This table holds calculated values, not measured ones: the ionisation energy, mean nearest-neighbour distance, surface energy and band gap of 12 films that contain gallium, obtained with r2SCAN in VASP 6.6.1.

| crystal | crystal structure | film | ionisation energy (eV) | mean nearest-neighbour distance (Å) | surface energy (J/m²) | band gap (eV) |
|---|---|---|---|---|---|---|
| GaCuSe2(110) | I-42d | 4.0 Å | 5.8 | 2.34 | 0.36 | 2.30 |
| Ga2In3Sb2As3(11-20) | R3m | 6.5 Å | 5.0 | 2.59 | 0.53 | 0.54 |
| GaSb(10-10) | wurtzite | 3.7 Å | 5.1 | 2.62 | 0.42 | 1.46 |
| GaInSb2(11-20) | R3m | 8.9 Å | 4.8 | 2.70 | 0.45 | 0.87 |
| Ga2AsN(100) | Pmn2_1 | 3.6 Å | 5.7 | 1.99 | 0.52 | 2.40 |
| GaIn3Sb2As2(010) | Cm | 11.0 Å | 4.9 | 2.60 | 0.50 | 0.77 |
| GaP(110) | zinc blende | 7.7 Å | 5.6 | 2.33 | 0.91 | 1.50 |
| GaInAs2(11-20) | P3m1 | 8.3 Å | 5.4 | 2.48 | 0.49 | 1.57 |
| GaAlAs2(010) | Cm | 6.0 Å | 5.7 | 2.43 | 0.75 | 1.24 |
| Al3Ga3Sb2As3P(010) | Cm | 6.1 Å | 5.4 | 2.45 | 0.74 | 0.60 |
| AlGaIn4N6(010) | Cm | 10.2 Å | 5.3 | 1.98 | 1.67 | 1.00 |
| GaIn2P3(010) | Imm2 | 18.2 Å | 5.3 | 2.43 | 0.76 | 1.41 |

I find the largest band gap for Ga2AsN(100), 2.40 eV, and the smallest for Ga2In3Sb2As3(11-20), 0.54 eV. On the whole, the band gap is larger where the ionisation energy is higher, though not in every case. Compare Al3Ga3Sb2As3P(010) with GaSb(10-10). Although Al3Ga3Sb2As3P(010) has the higher ionisation energy, 5.4 eV against 5.1 eV, its band gap of 0.60 eV is smaller than that of GaSb(10-10), 1.46 eV. A further exception is GaAlAs2(010). Its ionisation energy is higher than that of GaInAs2(11-20) (5.7 eV against 5.4 eV), yet its band gap is smaller (1.24 eV against 1.57 eV).